### Computed formation energy, density and mean nearest-neighbour distance for a set of crystals that contain copper

In the table, 12 crystals that contain copper are listed together with their formation energy, density and mean nearest-neighbour distance, obtained from PET-OMat-S+D3(BJ) calculations performed in UPET. The mean atomic mass in the table is not a calculated result but follows from the chemical formula.

```json
[
  {"crystal": "YCuSe2 (P2_1/c)", "formation energy (eV/atom)": -1.25, "mean atomic mass (u)": 77.6, "density (g/cm³)": 6.4, "mean nearest-neighbour distance (Å)": 2.519},
  {"crystal": "InCuCl4 (R-3m)", "formation energy (eV/atom)": -0.89, "mean atomic mass (u)": 53.4, "density (g/cm³)": 3.9, "mean nearest-neighbour distance (Å)": 2.241},
  {"crystal": "TaCu3S4 (P-43m)", "formation energy (eV/atom)": -0.62, "mean atomic mass (u)": 62.5, "density (g/cm³)": 5.3, "mean nearest-neighbour distance (Å)": 2.326},
  {"crystal": "RbTiCuN2 (P-4m2)", "formation energy (eV/atom)": -0.58, "mean atomic mass (u)": 45.0, "density (g/cm³)": 4.6, "mean nearest-neighbour distance (Å)": 2.194},
  {"crystal": "CuInS2 (I-42d)", "formation energy (eV/atom)": -0.55, "mean atomic mass (u)": 60.6, "density (g/cm³)": 4.8, "mean nearest-neighbour distance (Å)": 2.341},
  {"crystal": "Cu2ZnSnS4 (I-4)", "formation energy (eV/atom)": -0.53, "mean atomic mass (u)": 54.9, "density (g/cm³)": 4.7, "mean nearest-neighbour distance (Å)": 2.307},
  {"crystal": "Cu2ZnSnSe4 (I-4)", "formation energy (eV/atom)": -0.34, "mean atomic mass (u)": 78.4, "density (g/cm³)": 5.7, "mean nearest-neighbour distance (Å)": 2.428},
  {"crystal": "Ga5CuTe8 (P-42m)", "formation energy (eV/atom)": -0.26, "mean atomic mass (u)": 102.4, "density (g/cm³)": 5.8, "mean nearest-neighbour distance (Å)": 2.616},
  {"crystal": "AlCuTe2 (I-42d)", "formation energy (eV/atom)": -0.25, "mean atomic mass (u)": 86.4, "density (g/cm³)": 5.4, "mean nearest-neighbour distance (Å)": 2.575},
  {"crystal": "InCuP2Se6 (P-31c)", "formation energy (eV/atom)": -0.19, "mean atomic mass (u)": 71.4, "density (g/cm³)": 5.2, "mean nearest-neighbour distance (Å)": 2.313},
  {"crystal": "TaCu3Te4 (P-43m)", "formation energy (eV/atom)": -0.17, "mean atomic mass (u)": 110.2, "density (g/cm³)": 7.5, "mean nearest-neighbour distance (Å)": 2.587},
  {"crystal": "Cu2Ag4AsPSe8 (C2)", "formation energy (eV/atom)": -0.04, "mean atomic mass (u)": 81.0, "density (g/cm³)": 5.8, "mean nearest-neighbour distance (Å)": 2.398}
]
```

In general, the formation energy is higher where the mean atomic mass is higher. This does not hold for YCuSe2 compared with Cu2ZnSnS4. With a higher mean atomic mass, 77.6 u versus 54.9 u, YCuSe2 nonetheless has a lower formation energy, -1.25 eV/atom versus -0.53 eV/atom. The lowest formation energy was calculated for YCuSe2, -1.25 eV/atom, whereas Cu2Ag4AsPSe8 reaches the highest formation energy in the set, -0.04 eV/atom.